Here we collect calculated formation energy and minimum optical phonon frequency for 10 crystals of two elements. The calculations used PET-OMAD-S and were run in UPET 0.3.1.

| crystal | structure | formation energy (eV/atom) | min. optical phonon at Γ (cm⁻¹) |
|---|---|---|---|
| Sb4C3 | R-3m | 1.170 | -486.2 |
| Sn3N4 | P6_3/m | 0.200 | -267.3 |
| Al4W5 | P-3m1 | 0.165 | 37.2 |
| ReMo | Cmm2 | 0.123 | -28.3 |
| Ge9Sn | Imm2 | 0.018 | 49.2 |
| NaC8 | Fddd | -0.025 | 58.6 |
| SrCu5 | P6/mmm | -0.041 | 74.8 |
| ZrCd3 | I4/mmm | -0.098 | 70.1 |
| TaPd | P4/mmm | -0.315 | 123.8 |
| BaHg3 | Cu3Au type | -0.377 | 15.3 |

Sb4C3 has the highest formation energy in the table (1.170 eV/atom), and BaHg3 the lowest (-0.377 eV/atom). The minimum optical phonon frequency and the formation energy tend to move in opposite directions here: a higher minimum optical phonon frequency usually comes with a lower formation energy. The trend does not hold for NaC8 and BaHg3. The minimum optical phonon frequency is 58.6 cm⁻¹ for NaC8 and 15.3 cm⁻¹ for BaHg3, while the formation energy is -0.025 eV/atom and -0.377 eV/atom respectively, so the formation energy of NaC8 is higher.

Some entries in the phonon table are negative. Read these as imaginary frequencies, which tell us that the structure in its present form is not stable.